### Calculated mean nearest-neighbour distance and effective electron mass of crystals that contain sulfur

The following table holds results for 9 crystals that contain sulfur, namely their mean nearest-neighbour distance and effective electron mass. These were computed with r2SCAN+rVV10 in VASP. No calculation is involved in the mean atomic mass, which is obtained from the formula.

```
crystal              mean nearest-neighbour distance (Å)  mean atomic mass (u)  electron mass (mₑ)
MoS3 (Pnma)                                        2.184                    48                 1.2
SnPS3 (R-3)                                        2.205                    49                 1.0
ZrS2 (CdI2 type)                                   2.566                    52                 0.7
GeSnS3 (P2_1/c)                                    2.297                    58                 1.0
Zn3Bi2S2Cl8 (C2/m)                                 2.539                    64                 0.8
Rb2S (antifluorite)                                3.342                    68                 0.4
WMo3Se2S6 (Imm2)                                   2.424                    68                 0.6
LuHS (P4/nmm)                                      2.427                    69                 0.3
Sn8Te5S3 (Cm)                                      2.746                   105                 0.2
```

Of the crystals in the table, MoS3 has the largest effective electron mass, at 1.2 mₑ, and Sn8Te5S3 has the smallest, at 0.2 mₑ. In this table, a larger effective electron mass mostly goes along with a lower mean atomic mass. ZrS2 and GeSnS3 are one counterexample. The effective electron mass of GeSnS3 (1.0 mₑ) is larger than that of ZrS2 (0.7 mₑ), but the mean atomic mass of GeSnS3 (58 u) is higher than that of ZrS2 (52 u).